## Crystals of space group P3m1: minimum optical phonon frequency, Young's modulus and elastic constant C11

We used the unnamed code with r2SCAN+D3(BJ) to calculate the minimum optical phonon frequency, Young's modulus and elastic constant C11 of 10 crystals of space group P3m1. The table shows what came out.

| crystal | min. optical phonon at Γ (cm⁻¹) | Young's modulus (GPa) | C11 (GPa) |
|---|---|---|---|
| Mg4Hg2Te3Se3 | 17 | 35.7 | 63 |
| In4Se3S | 18 | 38.7 | 72 |
| Al4TeSeS2 | 22 | 47.5 | 102 |
| Al4Se3S | 21 | 47.8 | 105 |
| PtSnS4 | 26 | 66.2 | 166 |
| W4TeS7 | 17 | 105.5 | 243 |
| Al3AsP2 | 83 | 125.0 | 164 |
| MgGeN2 | 165 | 202.5 | 276 |
| YScGaN3 | 95 | 230.0 | 360 |
| YScInN3 | 110 | 285.9 | 369 |

Crystals with a higher Young's modulus mostly also have a higher minimum optical phonon frequency. W4TeS7 and Al4TeSeS2 depart from this pattern. The Young's modulus is higher for W4TeS7 (105.5 GPa) than for Al4TeSeS2 (47.5 GPa), yet the minimum optical phonon frequency of W4TeS7, at 17 cm⁻¹, is lower than the 22 cm⁻¹ found for Al4TeSeS2. For the 3 crystals in the table that contain nitrogen, the mean minimum optical phonon frequency comes to 123 cm⁻¹. For all the others it is 29 cm⁻¹.